Listed: mean nearest-neighbour distance, surface energy and ionisation energy of 11 films with (010) faces. All values were calculated with PBEsol in GPAW.

<table>
<tr><th>crystal</th><th>crystal structure</th><th>film</th><th>mean nearest-neighbour distance (Å)</th><th>surface energy (J/m²)</th><th>ionisation energy (eV)</th></tr>
<tr><td>AlBN2(010)</td><td>Pmc2_1</td><td>20.1 Å</td><td>1.6572</td><td>2.91</td><td>5.29</td></tr>
<tr><td>Al3GaS6(010)</td><td>Cm</td><td>5.4 Å</td><td>2.2359</td><td>0.44</td><td>5.92</td></tr>
<tr><td>Al2InP3(010)</td><td>Imm2</td><td>5.9 Å</td><td>2.3794</td><td>1.02</td><td>5.56</td></tr>
<tr><td>GaCuTeSe(010)</td><td>Cc</td><td>12.3 Å</td><td>2.4236</td><td>0.40</td><td>4.94</td></tr>
<tr><td>GaAlAs2(010)</td><td>Cm</td><td>10.0 Å</td><td>2.4406</td><td>0.67</td><td>5.31</td></tr>
<tr><td>VNiTe4(010)</td><td>P2_1/m</td><td>3.6 Å</td><td>2.4687</td><td>0.44</td><td>5.04</td></tr>
<tr><td>InBiS3(010)</td><td>P2_1/m</td><td>7.7 Å</td><td>2.5003</td><td>0.40</td><td>5.66</td></tr>
<tr><td>GaIn3Sb2As2(010)</td><td>Cm</td><td>11.0 Å</td><td>2.5908</td><td>0.50</td><td>4.70</td></tr>
<tr><td>Ge3Sn2Te3S2(010)</td><td>Cm</td><td>6.2 Å</td><td>2.6071</td><td>0.44</td><td>4.53</td></tr>
<tr><td>LiAuTe4(010)</td><td>P2/c</td><td>8.8 Å</td><td>2.6760</td><td>0.28</td><td>4.29</td></tr>
<tr><td>SnPb2TeSe2(010)</td><td>Imm2</td><td>6.2 Å</td><td>2.8269</td><td>0.16</td><td>4.20</td></tr>
</table>

The mean nearest-neighbour distance and the ionisation energy tend to move in opposite directions. InBiS3(010) and AlBN2(010) run against this. InBiS3(010) has the larger mean nearest-neighbour distance (2.5003 Å against 1.6572 Å), but its ionisation energy, 5.66 eV, is higher than the 5.29 eV of AlBN2(010). The 5 crystals that contain tellurium have a mean ionisation energy of 4.60 eV, the others one of 5.41 eV. Ionisation energy: maximum for Al3GaS6(010) (5.92 eV), minimum for SnPb2TeSe2(010) (4.20 eV).